We calculated the maximum shift of a host atom and defect formation energy of 12 palladium vacancies with PBEsol in Quantum ESPRESSO 7.5 and give the results in the table.

```
crystal,crystal structure,defect,max. shift of a host atom (Å),defect formation energy (eV)
Au3Pd,I4/mmm,"Pd vacancy, cell of 31 atoms",0.04,0.6
MnPd,P4/mmm,"Pd vacancy, cell of 31 atoms",0.05,2.4
BaPd2,cubic Laves,"Pd vacancy, cell of 23 atoms",0.05,1.6
MgPd3,Cu3Au type,"Pd vacancy, cell of 31 atoms",0.06,1.5
ZrPd3,Cu3Au type,"Pd vacancy, cell of 31 atoms",0.06,2.5
CaPd2P2,I4/mmm,"Pd vacancy, cell of 24 atoms",0.06,1.0
BaPd2As2,P4/mmm,"Pd vacancy, cell of 29 atoms",0.07,0.9
Y3Pd4,R-3,"Pd vacancy (site 1 of 3), cell of 27 atoms",0.07,1.6
PdPt,P4/mmm,"Pd vacancy, −0.5% biaxial strain in the (001) plane, cell of 31 atoms",0.08,1.2
PdPtGe,P-62m,"Pd vacancy, cell of 26 atoms",0.10,1.0
ScPdSb,Imm2,"Pd vacancy, +0.75% biaxial strain in the (110) plane, cell of 23 atoms",0.13,1.9
LiGaPd2,Heusler,"Pd vacancy, cell of 31 atoms",0.18,1.5
```

Knowing the defect formation energy of a crystal in this set says little about its maximum shift of a host atom. No crystal here has a maximum shift of a host atom above that of the Pd vacancy in LiGaPd2, which is 0.18 Å, and none has one below that of the Pd vacancy in Au3Pd, which is 0.04 Å.